Maximum atomic spin moment and maximum gap near the Fermi level for a set of point defects in crystals that contain oxygen

Calculations with SIESTA at the PBEsol+U level furnish the maximum atomic spin moment and maximum gap near the Fermi level of the 10 point defects in crystals that contain oxygen collected in the following table. The geometries used here are those obtained from an earlier relaxation with PBE.

\begin{tabular}{lrrrr}
\hline
crystal & crystal structure & defect & max. spin moment of an atom (μB) & max. gap near the Fermi level (eV) \\
\hline
PbTiO3 & P4mm & Bi-doped, cell of 30 atoms & 0.249 & 2.1 \\
MgZnO2 & R-3m & Cu-doped, +1\% biaxial strain in the (0001) plane, cell of 28 atoms & 0.555 & 1.3 \\
TiO2 & I4\_1/amd & N-doped, cell of 30 atoms & 0.721 & 1.3 \\
SrTiO3 & cubic perovskite & Ti-on-Sr antisite, cell of 40 atoms & 1.845 & 1.2 \\
VCrO4 & Cmcm & 25\% Mo & 3.034 & 1.2 \\
Mn3Cd2O8 & P6\_3mc & F-doped, cell of 26 atoms & 3.853 & 0.4 \\
NbFeO4 & I-4m2 & Mn-doped, cell of 48 atoms & 4.099 & 1.3 \\
HfZnFe2O6 & R3 & O vacancy (site 2 of 2), cell of 39 atoms & 4.119 & 1.0 \\
GaFeSb2O6 & R3 & Sn-doped, cell of 30 atoms & 4.158 & 0.4 \\
Ba2MnO3 & C2/c & O interstitial, cell of 25 atoms & 4.532 & 0.7 \\
\hline
\end{tabular}

Of the crystals in the table, the O interstitial in Ba2MnO3 has the largest maximum atomic spin moment, at 4.532 μB, and Bi-doped PbTiO3 the smallest, at 0.249 μB. In most cases, the crystal with the larger maximum atomic spin moment of a given pair is the one with the smaller maximum gap near the Fermi level. Compare Mn-doped NbFeO4 with the Ti-on-Sr antisite in SrTiO3: the maximum atomic spin moment is larger for Mn-doped NbFeO4 (4.099 μB, against 1.845 μB), whereas the maximum gap near the Fermi level is larger (1.3 eV, against 1.2 eV).